Below are 9 single layers with their effective hole mass and effective electron mass. The values come from PBEsol calculations run in GPAW.

| crystal | hole mass (mₑ) | electron mass (mₑ) |
|---|---|---|
| Bi2Te3 | 0.349 | 0.09 |
| Ga6TeSe2S3 | 0.249 | 0.19 |
| Hg6TeSe2S3 | 0.258 | 0.21 |
| SiAs | 0.321 | 0.23 |
| HfSe2 | 0.165 | 0.30 |
| W3SeS5 | 0.421 | 0.32 |
| Al5GaTe2Se4 | 0.251 | 0.46 |
| Sc2Te2Se | 0.172 | 0.50 |
| SrO | 0.585 | 0.83 |

The effective electron mass is largest for SrO, at 0.83 mₑ, and smallest for Bi2Te3, at 0.09 mₑ. Sorted by effective electron mass, the crystals show no orderly pattern in their effective hole masses.